The values in the table below are the density of states near the Fermi level and defect formation energy of 16 niobium vacancies, calculated with PBE using VASP.

```
crystal     crystal structure                                                                  defect  DOS within 0.4 eV of the Fermi level (states/eV per atom)  defect formation energy (eV)
Ti2NbN3                  Immm                                            Nb vacancy, cell of 29 atoms                                                      0.404                         1.408
Nb2N                    P-31m                                            Nb vacancy, cell of 26 atoms                                                      0.440                         1.447
NbAlN2                  P-3m1  Nb vacancy, +2.4% biaxial strain in the (0001) plane, cell of 35 atoms                                                      0.229                         1.493
TiNbSi4                  Amm2                                            Nb vacancy, cell of 29 atoms                                                      0.318                         1.713
TaNb3P4                    Pm                              Nb vacancy (site 2 of 3), cell of 31 atoms                                                      0.582                         2.268
TaNbAl6                P4/mmm                                            Nb vacancy, cell of 31 atoms                                                      0.254                         2.541
TiNbCo4                 F-43m                                            Nb vacancy, cell of 23 atoms                                                      1.463                         2.548
HfNbN2                  P-6m2                                            Nb vacancy, cell of 35 atoms                                                      0.354                         2.746
Nb5Si3               P6_3/mcm                             Nb vacancy (15-fold site), cell of 31 atoms                                                      0.640                         2.918
TaNbMoSi6                  P2                                            Nb vacancy, cell of 35 atoms                                                      0.305                         3.351
NbN                   WC type  Nb vacancy, −0.5% biaxial strain in the (0001) plane, cell of 35 atoms                                                      0.214                         3.384
HfNbCN                 P4/mmm                                            Nb vacancy, cell of 31 atoms                                                      0.338                         3.527
Nb4CN3                     Cm                      Nb vacancy (next to 3 C and 3 N), cell of 23 atoms                                                      0.343                         4.019
Ta3NbC4                  Cmmm                                            Nb vacancy, cell of 31 atoms                                                      0.308                         4.024
NbRu6Mo                P4/mmm     Nb vacancy, +2% biaxial strain in the (001) plane, cell of 31 atoms                                                      1.202                         4.374
TiTa2Nb2C5                 Cm                              Nb vacancy (site 2 of 2), cell of 29 atoms                                                      0.279                         4.641
```

No crystal in the table has a density of states near the Fermi level above that of the Nb vacancy in TiNbCo4, which is 1.463 states/eV per atom, or below that of the Nb vacancy in NbN, which is 0.214 states/eV per atom. As far as this table goes, the density of states near the Fermi level shows no clear dependence on the defect formation energy. The Nb vacancy in TaNbAl6 and the Nb vacancy in TiNbCo4 have nearly the same defect formation energy, 2.541 eV and 2.548 eV, yet their densities of states near the Fermi level differ clearly, at 0.254 states/eV per atom and 1.463 states/eV per atom.